## Table of maximum zone-centre phonon frequency without LO shift and minimum optical phonon frequency for crystals of two elements

The table lists the maximum zone-centre phonon frequency without LO shift and minimum optical phonon frequency of 8 crystals of two elements, calculated with PBEsol+D3 in SIESTA 5.4.2. The mean atomic mass was not calculated but followed directly from the formula of each crystal.

```
crystal  structure  max. phonon at Γ, no LO shift (cm⁻¹)  mean atomic mass (u)  min. optical phonon at Γ (cm⁻¹)
GaS       P6_3/mmc                                371.50                    51                            29.58
BaBr2         Pnma                                141.05                    99                            31.77
GaSb      wurtzite                                227.02                    96                            33.77
ZnSe      wurtzite                                238.94                    72                            43.92
MgO2          Pa-3                                896.78                    19                           210.50
CdF2      fluorite                                305.52                    50                           222.91
AlN       wurtzite                                728.53                    20                           236.37
Si5C3        P-43m                                672.19                    22                           238.77
```

Among these crystals, the minimum optical phonon frequency reached its maximum of 238.77 cm⁻¹ for Si5C3 and its minimum of 29.58 cm⁻¹ for GaS. The mean atomic mass tended to be lower where the minimum optical phonon frequency was higher, with some exceptions. The trend was broken by GaSb and GaS: although the minimum optical phonon frequency was higher for GaSb (33.77 cm⁻¹) than for GaS (29.58 cm⁻¹), the mean atomic mass of GaSb was higher, at 96 u against 51 u. Si5C3 and MgO2 were also an exception: Si5C3 had the higher minimum optical phonon frequency (238.77 cm⁻¹ against 210.50 cm⁻¹), yet its mean atomic mass was higher than that of MgO2 (22 u against 19 u).